## Elastic constant C33 and Young's modulus for a set of crystals that contain sulfur

In GPAW 26.7.0, we ran PBE+D3(BJ) calculations on 9 crystals that contain sulfur. The table holds the resulting elastic constant C33 and Young's modulus. You do not need a calculation for the mean atomic mass: it is determined by the formula alone.

| crystal | structure | mean atomic mass (u) | C33 (GPa) | Young's modulus (GPa) |
|---|---|---|---|---|
| HfSnS4 | P-3m1 | 70.91 | 37.63 | 62.8 |
| In2S3 | P-3m1 | 65.16 | 41.00 | 52.1 |
| Sb2S3 | P-3m1 | 67.94 | 42.29 | 48.5 |
| Ga2S3 | P-3m1 | 47.13 | 45.56 | 57.5 |
| Al2S3 | P-3m1 | 30.03 | 47.66 | 65.9 |
| ZrSeS | P-3m1 | 67.42 | 50.11 | 65.4 |
| HfTiS4 | P-3m1 | 59.10 | 51.41 | 76.6 |
| Ti2SeS3 | P3m1 | 45.15 | 57.76 | 81.4 |
| ReSeS | P-3m1 | 99.08 | 69.40 | 76.7 |

Crystals with a higher Young's modulus tend to have a higher elastic constant C33 as well. One exception is HfSnS4, whose Young's modulus of 62.8 GPa is higher than the 48.5 GPa of Sb2S3, whilst its elastic constant C33, 37.63 GPa, is lower than 42.29 GPa.

HfTiS4 (Young's modulus 76.6 GPa, elastic constant C33 51.41 GPa) and ReSeS (Young's modulus 76.7 GPa, elastic constant C33 69.40 GPa) show that two crystals with nearly equal Young's modulus can differ clearly in elastic constant C33. Of all crystals in the table, ReSeS has the highest elastic constant C33 (69.40 GPa), and HfSnS4 has the lowest elastic constant C33 (37.63 GPa).